## Table of elastic constant C13, elastic constant C11 and Poisson's ratio, crystals of space group P-3m1

The table lists 8 crystals of space group P-3m1 with their elastic constant C13, elastic constant C11 and Poisson's ratio, calculated with SevenNet-0 in SevenNet.

```
crystal	C13 (GPa)	C11 (GPa)	Poisson's ratio
Rb2PtC2	4.4	31.6	0.315
K2PtC2	7.4	32.6	0.305
Na2PtC2	-2.2	42.9	0.266
Li2PtC2	34.5	46.9	0.333
NiAgSn2	70.7	116.1	0.385
GaInCu2O4	107.6	165.8	0.394
CoRh	112.6	338.3	0.362
Fe8CoNi3	164.0	388.4	0.380
```

A higher elastic constant C13 tends to go with a higher Poisson's ratio, though not in every case. CoRh and NiAgSn2 run against this. CoRh has the higher elastic constant C13 (112.6 GPa against 70.7 GPa), but its Poisson's ratio, 0.362, is lower than the 0.385 of NiAgSn2.